## Table of effective electron mass and band gap for sheets that contain indium

This table gives the effective electron mass and band gap of 8 sheets that contain indium. The values come from LDA calculations run in SIESTA 5.4.2. Before these calculations, all structures were relaxed with r2SCAN+D3(BJ).

```json
[
  {"crystal": "In2TeSe", "form": "single layer", "electron mass (mₑ)": 0.157, "band gap (eV)": 1.4},
  {"crystal": "InTe", "form": "2 layers", "electron mass (mₑ)": 0.120, "band gap (eV)": 0.9},
  {"crystal": "InSe", "form": "4 layers", "electron mass (mₑ)": 0.292, "band gap (eV)": 1.3},
  {"crystal": "Ga3InSe4", "form": "single layer", "electron mass (mₑ)": 0.146, "band gap (eV)": 1.8},
  {"crystal": "GaIn3Te4", "form": "3 layers", "electron mass (mₑ)": 0.118, "band gap (eV)": 0.6},
  {"crystal": "Ga3In3Te2Se4", "form": "2 layers", "electron mass (mₑ)": 0.134, "band gap (eV)": 1.0},
  {"crystal": "In2Se3", "form": "single layer", "electron mass (mₑ)": 0.188, "band gap (eV)": 1.2},
  {"crystal": "GaInSe2", "form": "3 layers", "electron mass (mₑ)": 0.128, "band gap (eV)": 0.8}
]
```

Ga3InSe4 has the largest band gap, with 1.8 eV. GaIn3Te4 has the smallest, with 0.6 eV. As a rule, a larger band gap comes with a larger effective electron mass. The trend is clear but not strict. Ga3InSe4 and InSe go against this tendency. Ga3InSe4 has the larger band gap of the two (1.8 eV against 1.3 eV). Yet its effective electron mass is smaller (0.146 mₑ against 0.292 mₑ).